## Density and volume per atom of crystals that contain rhodium

I ran SevenNet-l3i5 calculations in SevenNet on 9 crystals that contain rhodium to get their density and volume per atom. The table gives the results. The column with mean atomic mass is taken from the formula, not from any calculation.

```
crystal	structure	density (g/cm³)	volume per atom (Å³)	mean atomic mass (u)
Al3NiRhRu	P4mm	7.204	13.2	57.3
Cr3Rh5	Amm2	10.382	13.4	83.8
Al3RhRu2	P-3m1	7.916	13.5	64.3
Al7Co4Rh3	P3m1	6.262	13.9	52.4
RhRu2	Immm	12.052	14.0	101.7
CoPd2Rh	C2/m	10.874	14.3	93.7
Rh2P	antifluorite	9.138	14.3	78.9
Al3Rh	Cu3Au type	5.260	14.5	46.0
TiRh	P4/nmm	8.189	15.3	75.4
```

In this set the volume per atom is smallest for Al3NiRhRu (13.2 Å³) and largest for TiRh (15.3 Å³). The density and the volume per atom appear unrelated here. The density follows from the mean atomic mass and the volume per atom: divide the first, in u, by the second, in Å³, and multiply by 1.6605 for g/cm³. Averaged over the 3 crystals that contain ruthenium, the volume per atom is 13.6 Å³. For the rest it is 14.3 Å³.